VASP 6.6.1 calculations at the PBE level gave the mean nearest-neighbour distance and surface energy of the 11 films with (101) faces listed here.

```
crystal       crystal structure    film  mean nearest-neighbour distance (Å)  surface energy (J/m²)
Sn(101)                  I4/mmm  11.0 Å                                3.267                    0.3
Zr2Zn(101)               I4/mmm  12.6 Å                                2.921                    1.7
ZnIn2(101)               I4/mcm   6.6 Å                                2.873                    0.4
TiSb2(101)               I4/mcm  11.0 Å                                2.822                    0.9
KFe2As2(101)             I4/mmm   7.2 Å                                2.520                    0.8
FeNi(101)                P4/mmm   6.2 Å                                2.483                    2.1
Sc2Co(101)               I4/mcm   4.2 Å                                2.426                    1.2
BaNi2P2(101)             I4/mmm  11.3 Å                                2.422                    0.7
PtS(101)               P4_2/mmc  15.3 Å                                2.303                    0.8
CoNiSi4(101)             P4/mmm   6.2 Å                                2.295                    1.2
Cu2GeO4(101)              I-42m   4.1 Å                                1.796                    0.5
```

FeNi(101) has the highest surface energy in the table (2.1 J/m²), and Sn(101) has the lowest (0.3 J/m²). There is no evident relation between mean nearest-neighbour distance and surface energy in these data.

The surface energy averages 1.3 J/m² over the 3 crystals that contain nickel and 0.8 J/m² over all others. For KFe2As2(101) and FeNi(101), the mean nearest-neighbour distance is close (2.520 Å, 2.483 Å), while the surface energy is not (0.8 J/m², 2.1 J/m²).